The following table gathers calculated minimum direct gaps for 11 crystals that contain aluminium. The calculations were performed in VASP 6.6.1 at the DD-r2SCANH level. The geometries used here are those obtained from an earlier relaxation with r2SCAN. The mean atomic mass depends only on the formula and is therefore not a calculated quantity.

| crystal | structure | mean atomic mass (u) | minimum direct gap (eV) |
|---|---|---|---|
| TaAlPt | half-Heusler | 134.3 | 1.01 |
| Al2InSb3 | I-4m2 | 89.0 | 1.51 |
| AlGaInAs3 | Imm2 | 72.7 | 1.40 |
| Mg2AlCuSe4 | I-42m | 56.9 | 3.09 |
| LaAl2BiO6 | P4/mmm | 49.8 | 5.00 |
| LaLuAl2O6 | P4/mmm | 46.4 | 5.95 |
| Sc2AlIn2N5 | R3m | 41.7 | 2.76 |
| ScAl2InN4 | P2/m | 33.7 | 3.30 |
| Al4C3 | R-3m | 20.6 | 3.15 |
| Al2CO | I-42d | 20.5 | 3.84 |
| Al2O3 | Cmc2_1 | 20.4 | 8.63 |

In most cases, the crystal with the larger minimum direct gap of a given pair is the one with the lower mean atomic mass. The tendency does not hold for LaAl2BiO6 and Al4C3. Although the minimum direct gap of LaAl2BiO6 is larger (5.00 eV as against 3.15 eV), its mean atomic mass of 49.8 u is higher than the 20.6 u of Al4C3.

Averaged over the 4 crystals that contain oxygen, the minimum direct gap is 5.86 eV, compared with 2.32 eV for the others. At 8.63 eV, the minimum direct gap of Al2O3 is the largest in the table, whereas that of TaAlPt, at 1.01 eV, is the smallest.